Below are the band gap and density for 13 crystals that contain magnesium. All values are my own calculations, done with PBEsol in VASP. I expect the band gaps here to be on the small side, as PBEsol usually gives smaller gaps than measurements do. Some of these crystals exist only on paper, and calculations of this kind cannot show which of them can be made.

```
crystal      structure  band gap (eV)  density (g/cm³)
Ca2MgCdPd         Imm2           0.00              4.3
MgAg6P4          P-6m2           0.00              7.1
MgCo6Sn6        P6/mmm           0.00              8.9
Mg3Hg       Cu3Au type           0.00              5.5
CaYMg4           P-6m2           0.00              2.4
CaMgMn2Bi4        Pmm2           0.00              8.4
NdMg            P4/mmm           0.00              4.9
MgSc3B8         P6/mmm           0.00              3.5
Mg4As2Te        P4/mmm           0.00              3.6
MgZn3O4           Pmm2           1.14              5.0
MgCd5S6           P3m1           1.28              4.4
MgBe3HgS5          R3m           1.37              3.9
MgSn2PbO6       P4/mmm           1.63              7.2
```

In this set, knowing the density of a crystal tells me little about its band gap. MgAg6P4 and MgSn2PbO6 have nearly the same density (7.1 g/cm³ and 7.2 g/cm³) but clearly different band gaps: 0.00 eV and 1.63 eV. The density ranges from 2.4 g/cm³ for CaYMg4 to 8.9 g/cm³ for MgCo6Sn6.